Calculations with MACE-MPA-0 in MACE yield the Poisson's ratio, Young's modulus and bulk modulus of the 9 crystals of space group P4/mmm in the table.

| crystal | Poisson's ratio | Young's modulus (GPa) | bulk modulus (GPa) |
|---|---|---|---|
| BaSn2PbO6 | 0.258 | 198.8 | 137 |
| TiTaGe2 | 0.317 | 167.1 | 152 |
| BaHfSO2 | 0.263 | 140.3 | 98 |
| YMgNO | 0.205 | 275.5 | 156 |
| Zr2CO | 0.301 | 300.4 | 252 |
| La2YAl3O9 | 0.240 | 306.4 | 196 |
| Pt2B | 0.390 | 175.2 | 265 |
| RhMo | 0.269 | 401.9 | 290 |
| CeTiSO2 | 0.360 | 130.4 | 155 |

The Young's modulus of RhMo, 401.9 GPa, is the highest in the table, and that of CeTiSO2, 130.4 GPa, is the lowest. On the whole, the Young's modulus rises with the bulk modulus, though not in every case. The tendency does not hold for Pt2B and YMgNO: the bulk modulus of Pt2B is higher (265 GPa against 156 GPa), but its Young's modulus, 175.2 GPa, is lower than that of YMgNO, 275.5 GPa. YMgNO and CeTiSO2 have nearly the same bulk modulus, 156 GPa and 155 GPa, but clearly different values of Young's modulus, 275.5 GPa and 130.4 GPa.